Calculated band gap and electron affinity of films with (010) faces

We calculated the band gap and electron affinity of 11 films with (010) faces. The method was PBEsol. The calculations ran in GPAW. Before these calculations, all structures were relaxed with r2SCAN.

```
crystal          crystal structure    film  band gap (eV)  electron affinity (eV)
CaH2(010)                     Pnma   7.1 Å            3.0                    1.51
PbSO3(010)                  P2_1/m  10.6 Å            2.9                    2.86
HfTiO4(010)               P2_12_12  10.1 Å            2.7                    4.03
Si2GeN4(010)                P2_1/m   5.9 Å            1.6                    4.38
Cd3SeS2(010)                  Imm2   6.3 Å            1.5                    4.19
GaIn3P4(010)                    Cm  10.2 Å            1.4                    3.90
Pb3Se2S(010)                  Immm  12.1 Å            1.1                    3.35
AlGaIn2P4(010)                  Cm  10.1 Å            1.1                    4.33
Ta2O5(010)                    Cmmm  13.1 Å            0.7                    4.93
GaIn2SbAs2(010)                 Cm   6.4 Å            0.3                    4.42
AlIn2Sb2As(010)               Imm2  19.8 Å            0.3                    4.31
```

Crystals with a larger band gap mostly have a smaller electron affinity. The tendency does not hold for Si2GeN4(010) and Pb3Se2S(010). The band gap of Si2GeN4(010) is 1.6 eV, that of Pb3Se2S(010) is 1.1 eV. The electron affinity of Si2GeN4(010) is 4.38 eV, that of Pb3Se2S(010) is 3.35 eV, so it is larger for Si2GeN4(010). Averaged over the 4 crystals that contain indium, the band gap is 0.8 eV. Averaged over the others, it is 1.9 eV.